Change in volume per atom, distance to the site's neighbours and density of states near the Fermi level for a set of point defects in crystals that contain molybdenum

Here are 10 point defects in crystals that contain molybdenum with their change in volume per atom, distance to the site's neighbours and density of states near the Fermi level. None of these numbers were measured. They come from r2SCAN+SOC calculations run in the unnamed plane-wave code.

| crystal | crystal structure | defect | change in volume (%) | mean distance to neighbours (Å) | DOS within 0.4 eV of the Fermi level (states/eV per atom) |
|---|---|---|---|---|---|
| Mo5B6 | Cmmm | 20% V | -2.333 | 2.293 | 0.391 |
| BaMoO3 | cubic perovskite | 25% K | -2.046 | 2.848 | 0.367 |
| InMo6As | Pm-3 | Si-doped, cell of 32 atoms | -1.539 | 2.729 | 0.508 |
| PtMo3 | Pm-3n | Cu-doped, cell of 32 atoms | -0.683 | 2.735 | 0.915 |
| Ru3Mo | P6_3/mmc | 16.7% V | -0.595 | 2.685 | 1.005 |
| GaMo2C | P6_3/mmc | Si-doped, cell of 32 atoms | -0.439 | 2.858 | 0.539 |
| Al5Mo | R-3c | V-doped, cell of 48 atoms | -0.206 | 2.753 | 0.236 |
| MoN | P6_3/mmc | 6.25% W | 0.121 | 2.119 | 0.397 |
| W4MoN5 | Amm2 | 12.5% Zr | 1.705 | 2.233 | 0.472 |
| TaMoN | P4/nmm | 6.25% As | 2.658 | 2.423 | 0.278 |

At the top for density of states near the Fermi level stands Ru3Mo with 16.7% V, with 1.005 states/eV per atom. At the bottom stands V-doped Al5Mo, with 0.236 states/eV per atom. The density of states near the Fermi level and the change in volume per atom show no clear link in this table. Mo5B6 with 20% V and MoN with 6.25% W nearly match in density of states near the Fermi level (0.391 states/eV per atom and 0.397 states/eV per atom). Their change in volume per atom values, -2.333 % and 0.121 %, are far apart.